### Table of minimum direct gap and electron affinity for films that contain selenium

For 13 films that contain selenium, the minimum direct gap and electron affinity were calculated with HSE06@PBE using GPAW. The results are collected in the following table. The underlying structures are those obtained from an earlier relaxation with PBE.

\begin{tabular}{lrrrr}
\hline
crystal & crystal structure & film & minimum direct gap (eV) & electron affinity (eV) \\
\hline
BaSe(110) & rock salt & 4.7 Å & 3.24 & 1.6 \\
BiSeCl(010) & Pnma & 8.3 Å & 2.84 & 3.6 \\
Zn2SeS(010) & Pmc2\_1 & 20.5 Å & 2.58 & 3.8 \\
BaAg2SnSe4(010) & I222 & 7.7 Å & 2.44 & 3.9 \\
In2Se3(100) & Imm2 & 6.2 Å & 2.36 & 4.1 \\
ZnCd2Se3(100) & I-4m2 & 6.4 Å & 2.29 & 3.9 \\
MgCdSe2(10-10) & P6\_3mc & 7.5 Å & 2.24 & 4.2 \\
CdSe(110) & – & 9 Å, Se at the surface & 2.05 & 4.2 \\
Bi2Se3(001) & Pnma & 11.4 Å & 1.99 & 4.1 \\
ZnSe2(110) & Pa-3 & 9.0 Å & 1.79 & 4.1 \\
Ge4Se5S3(100) & C2 & 5.1 Å & 1.52 & 4.3 \\
In2SeS(100) & Pmn2\_1 & 6.1 Å & 1.38 & 4.5 \\
LiSbSe2(010) & P2\_1/m & 11.5 Å & 0.90 & 4.3 \\
\hline
\end{tabular}

Of all crystals listed, In2SeS(100) shows the largest electron affinity (4.5 eV). At the other end of the range stands BaSe(110), with 1.6 eV. In general, the electron affinity is smaller where the minimum direct gap is larger. Against this tendency, MgCdSe2(10-10) has a larger minimum direct gap than ZnSe2(110) (2.24 eV and 1.79 eV) but a larger electron affinity (4.2 eV and 4.1 eV).